**Point defects in crystals that contain barium: change in volume per atom and distance to the site's neighbours**

For 9 point defects in crystals that contain barium, the change in volume per atom and distance to the site's neighbours below were calculated with PBE using the unnamed code.

```
crystal	crystal structure	defect	change in volume (%)	mean distance to neighbours (Å)
Ba3Ti2TaO9	P-3m1	N-doped, cell of 30 atoms	0.62	1.90
Ba2TiSnO6	Fm-3m	Nb-doped, cell of 40 atoms	2.48	2.00
Ba2TaAlO6	P4/mmm	Cd-doped, cell of 40 atoms	7.38	2.32
BaCu	P6_3/mmc	6.25% Pd	0.07	2.66
Ba2Sr2RuMoO8	Amm2	Ca-doped, cell of 42 atoms	-0.46	2.69
BaSrSi4	P-3m1	Bi-doped, cell of 24 atoms	3.94	2.77
Ba2YInTe5	Cmc2_1	Sb-doped, cell of 36 atoms	0.02	3.09
BaCaCd4Sb4	P2/m	25% Ga	-0.86	3.11
KBa2AsBr2	P-6m2	Lu-doped, cell of 24 atoms	-2.17	3.39
```

The distance to the site's neighbours mostly falls as the change in volume per atom rises, being smaller in crystals whose change in volume per atom is larger. The tendency fails for Cd-doped Ba2TaAlO6 compared with N-doped Ba3Ti2TaO9: change in volume per atom 7.38 % against 0.62 %, yet distance to the site's neighbours 2.32 Å against 1.90 Å, so its distance to the site's neighbours is larger despite its larger change in volume per atom. The change in volume per atom ranges from -2.17 % for Lu-doped KBa2AsBr2 to 7.38 % for Cd-doped Ba2TaAlO6.